What follows is a table of gap between filled and empty levels and defect formation energy for 6 point defects in crystals that contain germanium, computed with rVV10 in VASP.

```json
[
  {"crystal": "GeSe", "crystal structure": "Pnma", "defect": "Se vacancy, +2% biaxial strain in the (100) plane, cell of 31 atoms", "gap between filled and empty levels (eV)": 0.556, "defect formation energy (eV)": 2.19},
  {"crystal": "Sc2Ge2Te5", "crystal structure": "P-3m1", "defect": "H interstitial, cell of 37 atoms", "gap between filled and empty levels (eV)": 0.484, "defect formation energy (eV)": 2.06},
  {"crystal": "GeBi2Te4", "crystal structure": "R-3m", "defect": "Te vacancy (3-fold site), cell of 27 atoms", "gap between filled and empty levels (eV)": 0.402, "defect formation energy (eV)": 1.47},
  {"crystal": "Ge4Te2SeS", "crystal structure": "Pm", "defect": "Ge vacancy (next to 1 Se and 2 Te), cell of 31 atoms", "gap between filled and empty levels (eV)": 0.000, "defect formation energy (eV)": 1.00},
  {"crystal": "Ge2As2Te5", "crystal structure": "P-3m1", "defect": "Te-on-As antisite, cell of 36 atoms", "gap between filled and empty levels (eV)": 0.000, "defect formation energy (eV)": 0.68},
  {"crystal": "GeBi2Sb2Te7", "crystal structure": "P3m1", "defect": "Sb-on-Ge antisite, cell of 48 atoms", "gap between filled and empty levels (eV)": 0.000, "defect formation energy (eV)": 0.52}
]
```

There is a tendency for a larger gap between filled and empty levels to go with a higher defect formation energy. It is a tendency, not a strict rule.